A comparison of in-plane Young's modulus, electron affinity and ionisation energy across sheets that contain indium

The in-plane Young's modulus, electron affinity and ionisation energy of 7 sheets that contain indium are given in the table below. None of these values is measured: each was calculated with r2SCAN in the unnamed code.

```
crystal   in-plane Young's modulus (N/m)  electron affinity (eV)  ionisation energy (eV)
GaInSe3                            78.51                   5.852                    6.26
InBiSe3                            71.30                   5.855                    6.15
GaInS2                             70.58                   4.191                    6.56
Ga3InTe4                           56.94                   3.851                    5.55
InSe                               53.01                   4.265                    6.22
GaInTe2                            52.47                   3.834                    5.56
InTe                               45.11                   3.765                    5.65
```

InBiSe3 comes out with the largest electron affinity in the table, 5.855 eV, whilst InTe has the smallest electron affinity, 3.765 eV. On the whole, crystals with a larger electron affinity also have a higher in-plane Young's modulus, although the pattern is not perfect. One exception concerns InBiSe3 and GaInSe3. The electron affinity is larger for InBiSe3 (5.855 eV) than for GaInSe3 (5.852 eV), while the in-plane Young's modulus of InBiSe3, at 71.30 N/m, is lower than that of GaInSe3, at 78.51 N/m. For the 3 crystals that contain selenium, the average electron affinity comes to 5.324 eV, against 3.910 eV for the remaining crystals. GaInS2 (electron affinity 4.191 eV) and InSe (electron affinity 4.265 eV) are nearly identical in electron affinity but not in in-plane Young's modulus, which is 70.58 N/m and 53.01 N/m respectively.